## Maximum shift of a host atom and defect formation energy of lithium interstitials in crystals that contain oxygen

This table covers 6 lithium interstitials in crystals that contain oxygen. The columns give maximum shift of a host atom and defect formation energy, calculated with PBEsol using the unnamed plane-wave code.

```
crystal   crystal structure                             defect  max. shift of a host atom (Å)  defect formation energy (eV)
SrSb2O6               P-31m  Li interstitial, cell of 28 atoms                           0.17                        -0.762
GeSnO4                 Cmmm  Li interstitial, cell of 25 atoms                           0.20                        -0.525
Cr2O3                  R-3c  Li interstitial, cell of 41 atoms                           0.17                        -0.204
Mg5ZnO6                  Cm  Li interstitial, cell of 37 atoms                           0.19                         1.627
ZrO2               P4_2/nmc  Li interstitial, cell of 25 atoms                           0.25                         1.698
Mg3Zn2O5               R-3m  Li interstitial, cell of 41 atoms                           0.33                         2.585
```

Sorting by the maximum shift of a host atom roughly sorts the crystals by the defect formation energy as well, in the same direction. The tendency does not hold for the Li interstitial in GeSnO4 and the Li interstitial in Cr2O3. The Li interstitial in GeSnO4 has a larger maximum shift of a host atom (0.20 Å vs. 0.17 Å). Its defect formation energy is nonetheless lower (-0.525 eV vs. -0.204 eV). All defects are treated as neutral. The energies refer to exchange of atoms with the pure elements.